Crystals that contain oxygen: band gaps

11 crystals that contain oxygen were calculated with SCAN in VASP. The table gives their band gaps. The crystal structures had been relaxed with PBEsol before these calculations. The column of mean atomic mass was taken from the formulas, not computed.

```json
[
  {"crystal": "ZrHf2TiO8", "structure": "P-42m", "band gap (eV)": 3.8, "mean atomic mass (u)": 52.0},
  {"crystal": "SrHfO3", "structure": "cubic perovskite", "band gap (eV)": 4.3, "mean atomic mass (u)": 62.8},
  {"crystal": "LaAlO3", "structure": "cubic perovskite", "band gap (eV)": 4.0, "mean atomic mass (u)": 42.8},
  {"crystal": "LaTaSn2O6", "structure": "C2/m", "band gap (eV)": 1.8, "mean atomic mass (u)": 65.3},
  {"crystal": "NbAlO4", "structure": "P2_1/c", "band gap (eV)": 2.0, "mean atomic mass (u)": 30.6},
  {"crystal": "La2FeSiO6", "structure": "P4/mmm", "band gap (eV)": 0.0, "mean atomic mass (u)": 45.8},
  {"crystal": "Ba2ZrSnO6", "structure": "Fm-3m", "band gap (eV)": 4.8, "mean atomic mass (u)": 58.1},
  {"crystal": "TaNbTl2S5O", "structure": "Pmmm", "band gap (eV)": 0.0, "mean atomic mass (u)": 85.9},
  {"crystal": "HfVO4", "structure": "Pmn2_1", "band gap (eV)": 0.7, "mean atomic mass (u)": 48.9},
  {"crystal": "Al2GaInO6", "structure": "Cm", "band gap (eV)": 3.2, "mean atomic mass (u)": 33.5},
  {"crystal": "MoS2O9", "structure": "P-3m1", "band gap (eV)": 0.0, "mean atomic mass (u)": 25.3}
]
```

Sorting by mean atomic mass gives no recognizable pattern in band gap.